### Calculated distance to the site's neighbours, change in volume per atom and density of states near the Fermi level of point defects in crystals that contain aluminium

Listed below are 15 point defects in crystals that contain aluminium together with their distance to the site's neighbours, change in volume per atom and density of states near the Fermi level. These values were obtained from LDA calculations in CP2K.

```
crystal      crystal structure                                             defect  mean distance to neighbours (Å)  change in volume (%)  DOS within 0.4 eV of the Fermi level (states/eV per atom)
Al2CoNi4Si3               Amm2                                             25% Ag                            3.026                 13.80                                                        0.5
Ti2AlN                P6_3/mmc                                           12.5% Zn                            2.860                 -0.03                                                        0.4
YAl2               cubic Laves                         Sn-doped, cell of 24 atoms                            2.832                  1.36                                                        0.5
V2AlC                 P6_3/mmc                                           12.5% Zn                            2.771                 -0.07                                                        0.5
Al10CoMo                   R-3                                            2.5% Zn                            2.746                 -0.21                                                        0.4
Al7Cu                     C2/m  14.3% Si, −3.6% biaxial strain in the (001) plane                            2.725                 -1.10                                                        0.4
AlInSbAs                   R3m                                           14.3% Si                            2.663                 -0.39                                                        0.4
Al2Cu                   I4/mcm                                           12.5% Ti                            2.599                  2.97                                                        0.4
Al2Ni                CdI2 type                         Sn-doped, cell of 27 atoms                            2.550                  2.47                                                        0.4
AlNi                      Cmmm    25% Mn, +1.6% biaxial strain in the (110) plane                            2.479                  0.23                                                        0.4
AlNi3               Cu3Au type                                             25% Ge                            2.463                  0.24                                                        0.9
AlGa2Sb2P                 P3m1                         As-doped, cell of 24 atoms                            2.454                 -1.98                                                        0.1
ScAlInAs3                 P3m1                                            8.33% C                            2.368                 -3.63                                                        0.3
AlGaPN                    Pmm2                         Sn-doped, cell of 32 atoms                            2.280                  1.78                                                        0.1
Zr2Al4C5                  R-3m                                             25% Sn                            2.157                  5.06                                                        0.1
```

The distance to the site's neighbours ranges from 2.157 Å for Zr2Al4C5 with 25% Sn to 3.026 Å for Al2CoNi4Si3 with 25% Ag. As a rule, though not without exceptions, the crystals with the larger distance to the site's neighbours are also those with the higher density of states near the Fermi level. This does not hold for Ti2AlN with 12.5% Zn and AlNi3 with 25% Ge. The distance to the site's neighbours is 2.860 Å for Ti2AlN with 12.5% Zn and 2.463 Å for AlNi3 with 25% Ge, whereas the density of states near the Fermi level is 0.4 states/eV per atom for Ti2AlN with 12.5% Zn and 0.9 states/eV per atom for AlNi3 with 25% Ge, so that the density of states near the Fermi level of Ti2AlN with 12.5% Zn is lower. The distance to the site's neighbours is nearly the same for AlNi with 25% Mn and AlNi3 with 25% Ge (2.479 Å and 2.463 Å), but their densities of states near the Fermi level differ clearly, at 0.4 states/eV per atom and 0.9 states/eV per atom.